Crystals that contain scandium: mean nearest-neighbour distance and effective hole mass

The table lists the mean nearest-neighbour distance and effective hole mass of 12 crystals that contain scandium. All values were calculated with PBEsol in SIESTA.

| crystal | mean nearest-neighbour distance (Å) | hole mass (mₑ) |
|---|---|---|
| Sc2GeSnO7 (Cm) | 1.90 | 5.186 |
| Sr2ScTaO6 (R-3) | 2.11 | 3.073 |
| ScBN2 (R3m) | 1.71 | 2.563 |
| ScInCdO4 (R3m) | 2.11 | 2.253 |
| Sc2SnO5 (Cmcm) | 2.04 | 1.570 |
| ScBN2 (P3m1) | 1.70 | 0.935 |
| ScH2F (P4/mmm) | 1.95 | 0.622 |
| ScInN2 (I4_1/amd) | 2.23 | 0.543 |
| ScAgSe2 (P2_12_12_1) | 2.66 | 0.528 |
| Sc2AsN (Cm) | 2.21 | 0.498 |
| Y2ScGaN4 (C2/m) | 2.24 | 0.456 |
| ScNiSb (half-Heusler) | 2.61 | 0.367 |

The effective hole mass of Sc2GeSnO7 is the largest in this set, at 5.186 mₑ. At the other end, ScNiSb has an effective hole mass of 0.367 mₑ. Crystals with a larger mean nearest-neighbour distance tend to have a smaller effective hole mass. The trend is not strict. An example against the trend is Sr2ScTaO6. Its mean nearest-neighbour distance of 2.11 Å exceeds the 1.70 Å of ScBN2 (P3m1). Its effective hole mass of 3.073 mₑ is nonetheless larger than that of ScBN2 (P3m1), which is 0.935 mₑ. ScInCdO4 and ScH2F form another exception. The mean nearest-neighbour distance of ScInCdO4 (2.11 Å) is larger than that of ScH2F (1.95 Å). The effective hole mass of ScInCdO4 (2.253 mₑ) is, however, larger than that of ScH2F (0.622 mₑ).